For 13 crystals with the spinel structure that contain oxygen, the table shows the band gaps. These were obtained from LAK calculations in VASP 6.6.1. Before these calculations, the structures were relaxed with r2SCAN. The mean atomic mass is not a result of the calculations. It follows from the formula.

| crystal | mean atomic mass (u) | band gap (eV) |
|---|---|---|
| MgRh2O4 | 42 | 1.8 |
| ZnRh2O4 | 48 | 1.6 |
| MgIn2O4 | 45 | 2.8 |
| Ga2CdO4 | 45 | 2.5 |
| LiV2O4 | 25 | 0.0 |
| Cr2CoO4 | 32 | 2.0 |
| V2CoO4 | 32 | 0.0 |
| Sc2CdO4 | 38 | 3.6 |
| NaTi2O4 | 26 | 0.0 |
| V2AlO4 | 28 | 0.0 |
| ZnCu2O4 | 37 | 0.6 |
| NaV2O4 | 27 | 0.0 |
| CdRh2O4 | 55 | 1.5 |

The 4 crystals that contain vanadium have a mean band gap of 0.0 eV. For the others, the mean is 1.8 eV. As a tendency, the band gap is larger in crystals whose mean atomic mass is higher. This does not hold for every pair. CdRh2O4 does not fit the pattern when set beside Sc2CdO4. Its mean atomic mass is higher (55 u against 38 u). Its band gap is smaller (1.5 eV against 3.6 eV).